**Computed maximum zone-centre phonon frequency without LO shift and volume per atom for crystals that contain cobalt**

We ran MACE-MPA-0 calculations in MACE for 10 crystals that contain cobalt. The table shows the resulting maximum zone-centre phonon frequency without LO shift and volume per atom.

```
crystal     structure  max. phonon at Γ, no LO shift (cm⁻¹)  volume per atom (Å³)
Li2MnCoP2       P-4m2                                357.16                13.414
Mg3CoF8          Cmmm                                486.38                11.647
CoCuIr4O8       F-43m                                483.47                11.728
CoPdGe2        Pmn2_1                                242.29                14.787
Li4In2CoCu        R3m                                384.02                15.566
Al4CoIr        P4/mmm                                365.10                15.872
KAl9Co2        P6/mmm                                399.27                17.904
CoNi6Pd        P4/mmm                                255.49                11.568
MgCd2CoO4        P3m1                                552.02                14.470
CoNi3Pd2         Amm2                                238.88                12.573
```

KAl9Co2 has the largest volume per atom, at 17.904 Å³. CoNi6Pd has the smallest volume per atom, at 11.568 Å³. There is no clear trend between volume per atom and maximum zone-centre phonon frequency without LO shift among these crystals.